Crystals that contain aluminium: Drude plasma energy and basal-plane product of resistivity and mean free path

Values for Drude plasma energy and basal-plane product of resistivity and mean free path of 15 crystals that contain aluminium come from r2SCAN+rVV10 calculations run in the unnamed code. The mean atomic mass column is taken from the formula, not calculated.

```
crystal    structure  Drude plasma energy (eV)  mean atomic mass (u)  basal-plane product of resistivity and mean free path (×10⁻¹⁶ Ω m²)
Al3Cu2Ag      P4/mmm                     7.383                    53                                                                 9.16
Al3Ni2Ag      P4/mmm                     7.051                    51                                                                 8.85
NbAlRh2       P4/mmm                     6.406                    81                                                                 8.26
Al3Ni2Rh       P-3m1                     6.314                    50                                                                 8.28
Al3CoNi2       P-3m1                     5.683                    43                                                                 7.86
AlRh2W        P4/mmm                     5.398                   104                                                                13.39
Al3NiPtRu       P4mm                     5.356                    73                                                                10.07
AlRh2Mo       P4/mmm                     5.290                    82                                                                12.67
AlCuPd2       P4/mmm                     4.950                    76                                                                21.86
AlCuRh2       P4/mmm                     4.910                    74                                                                 8.61
Al3NiIrRu       P4mm                     4.679                    72                                                                12.68
Al3NiRhRu       P4mm                     4.429                    57                                                                13.82
AlCuPt2       P4/mmm                     4.359                   120                                                                23.75
Al3Co2Ag      P4/mmm                     4.262                    51                                                                14.99
AlNi2Cu       P4/mmm                     4.046                    52                                                                23.45
```

The Drude plasma energy ranges from 4.046 eV for AlNi2Cu to 7.383 eV for Al3Cu2Ag. The basal-plane product of resistivity and mean free path and the Drude plasma energy tend to move in opposite directions: larger basal-plane product of resistivity and mean free path, lower Drude plasma energy. Al3Cu2Ag breaks the pattern relative to Al3CoNi2, with a larger basal-plane product of resistivity and mean free path (9.16 ×10⁻¹⁶ Ω m² vs 7.86 ×10⁻¹⁶ Ω m²) but a higher Drude plasma energy (7.383 eV vs 5.683 eV). For the 3 entries that contain silver, the Drude plasma energy averages 6.232 eV. The remaining ones average 5.152 eV.